# Elastic constant C33, longitudinal speed of sound and Fermi velocity of crystals of space group P4/mmm

For 10 crystals of space group P4/mmm, the table gives the elastic constant C33, longitudinal speed of sound and Fermi velocity as calculated with PBEsol in the unnamed code.

| crystal | C33 (GPa) | longitudinal speed of sound (km/s) | mean Fermi velocity (×10⁵ m/s) |
|---|---|---|---|
| MgZn2Cu | 81 | 4.49 | 10.95 |
| HfZn2Ge | 158 | 4.42 | 7.27 |
| Al2CuPt | 185 | 4.96 | 10.19 |
| CaCuO2 | 191 | 6.85 | 6.74 |
| TaAlCu2 | 204 | 5.08 | 5.99 |
| PdRuSi2 | 242 | 5.93 | 5.28 |
| NiAgRu2 | 286 | 5.59 | 3.17 |
| AlGaRu2 | 336 | 6.32 | 4.55 |
| HfTiPC | 485 | 6.53 | 5.81 |
| ZrVN2 | 552 | 8.25 | 4.22 |

In most cases, a crystal whose elastic constant C33 is higher also has a higher longitudinal speed of sound. NiAgRu2 and CaCuO2 run against this tendency. NiAgRu2 has the higher elastic constant C33, 286 GPa against 191 GPa, but its longitudinal speed of sound, 5.59 km/s, is lower than the 6.85 km/s of CaCuO2. In the table, ZrVN2 has the highest longitudinal speed of sound, at 8.25 km/s, and HfZn2Ge has the lowest longitudinal speed of sound, at 4.42 km/s.